### Substitution energy and maximum atomic spin moment calculated for arsenic-doped crystals

The table below gives substitution energy and maximum atomic spin moment for 10 arsenic-doped crystals. All values were obtained from r2SCAN calculations carried out in VASP 6.6.1.

\begin{tabular}{lrrrr}
\hline
crystal & crystal structure & defect & substitution energy (eV) & max. spin moment of an atom (μB) \\
\hline
In2Si2O7 & Fd-3m & As-doped, cell of 44 atoms & 9.6 & 0.2 \\
CN & Pnnm & As-doped, cell of 32 atoms & 7.2 & 0.2 \\
ZnS & P6\_3mc & As-doped, cell of 48 atoms & 4.3 & 0.3 \\
ZnO & zinc blende & As-doped, cell of 32 atoms & 3.8 & 0.3 \\
ZnAg2SiS4 & Pc & As-doped, cell of 32 atoms & 2.0 & 0.3 \\
In2Se3 & – & As-doped, sheet, cell of 30 atoms & 1.9 & 0.3 \\
CdAg2SiS4 & Pmn2\_1 & As-doped, cell of 32 atoms & 1.8 & 0.3 \\
MnCo2Si & Heusler & As-doped, cell of 32 atoms & 1.1 & 3.2 \\
FeCo & CsCl type & As-doped, cell of 32 atoms & 0.4 & 3.1 \\
BeCo & CsCl type & As-doped, cell of 32 atoms & -0.4 & 0.5 \\
\hline
\end{tabular}

The highest substitution energy in the table belongs to As-doped In2Si2O7 (9.6 eV), and the lowest to As-doped BeCo (-0.4 eV). In general, the maximum atomic spin moment is smaller where the substitution energy is higher, with some exceptions.

As-doped MnCo2Si runs against this trend. Its substitution energy is higher than that of As-doped BeCo (1.1 eV against -0.4 eV), yet its maximum atomic spin moment is larger (3.2 μB against 0.5 μB). The 3 crystals that contain cobalt have a mean substitution energy of 0.4 eV, the others one of 4.4 eV. Each defect is neutral, and its energy is defined for atoms exchanged with the pure elements.